# Comparison of change in volume per atom and distance to the site's neighbours across point defects in crystals that contain titanium

The table below lists the change in volume per atom and distance to the site's neighbours of 11 point defects in crystals that contain titanium, as calculated with PET-MAD-S 1.6 in UPET.

\begin{tabular}{lrrrr}
\hline
crystal & crystal structure & defect & change in volume (\%) & mean distance to neighbours (Å) \\
\hline
Ti8Al4CN3 & P-3m1 & 8.33\% Ga & -0.118 & 2.9242 \\
Ti2In5 & P4/mbm & Hf-doped, cell of 28 atoms & 1.174 & 3.0512 \\
Ti2SiGe & Cmmm & 25\% Nb & 1.924 & 2.8320 \\
Ti4AlN5 & R-3m & 6.67\% O & 0.058 & 2.2017 \\
HfTi3Si4 & Pm & 12.5\% Al & 1.395 & 2.6576 \\
HfTiSi2 & Pmn2\_1 & 12.5\% Zr & 0.294 & 2.7557 \\
TiSi & Cmmm & 6.25\% Nb & 0.503 & 2.7849 \\
TiTaSi4 & P2/c & 16.7\% Zr & 1.591 & 2.7413 \\
Ba2ZrTiO6 & Amm2 & Sr-doped, cell of 40 atoms & -0.664 & 2.8864 \\
HfTi2N3 & P-3m1 & Sn-doped, cell of 24 atoms & 1.177 & 2.2062 \\
TiAl3Cu & P3m1 & Ag-doped, cell of 30 atoms & 1.686 & 2.7416 \\
\hline
\end{tabular}

At one end of the range lies Ti2SiGe with 25% Nb, whose change in volume per atom of 1.924 % is the largest in the table. At the other end lies Sr-doped Ba2ZrTiO6, with -0.664 %. The change in volume per atom and the distance to the site's neighbours appear to vary independently of each other in this set. Although the change in volume per atom is almost equal for Hf-doped Ti2In5 (1.174 %) and Sn-doped HfTi2N3 (1.177 %), a clear difference in distance to the site's neighbours is found, 3.0512 Å compared with 2.2062 Å.